**Density and density of states near the Fermi level of crystals that contain carbon**

Using CP2K 2026.2 with LDA, we obtained the density and density of states near the Fermi level of 9 crystals that contain carbon, listed below.

```
crystal	structure	density (g/cm³)	DOS within 0.2 eV of the Fermi level (states/eV per atom)
Si4C	I-4m2	2.711	0.095
TiC	WC type	4.863	0.165
Si3Sn2C3	Pm	4.577	0.259
Zr5P3C2	R-3m	6.169	0.262
Sn2CS2	I4/mmm	6.004	0.267
AlNi3C	Pm-3m	7.103	0.392
Pb2C	Imma	10.405	0.411
Sc6GaBiC2	P4/mmm	5.499	0.471
Cr4GaSiC2	P-6m2	6.669	0.836
```

At the two ends of the density range sit Pb2C, with 10.405 g/cm³, and Si4C, with 2.711 g/cm³. Crystals with a higher density of states near the Fermi level tend to have a higher density as well.

For Sc6GaBiC2 and Zr5P3C2 the pattern is reversed: Sc6GaBiC2 leads in density of states near the Fermi level (0.471 states/eV per atom against 0.262 states/eV per atom), yet its density is lower (5.499 g/cm³ against 6.169 g/cm³). Another counterexample comes from Cr4GaSiC2 and Pb2C. Although Cr4GaSiC2 shows the higher density of states near the Fermi level of the two, at 0.836 states/eV per atom against 0.411 states/eV per atom, its density is lower, with 6.669 g/cm³ for Cr4GaSiC2 and 10.405 g/cm³ for Pb2C. For the 3 crystals that contain silicon, the density averages 4.652 g/cm³. The other crystals average 6.674 g/cm³.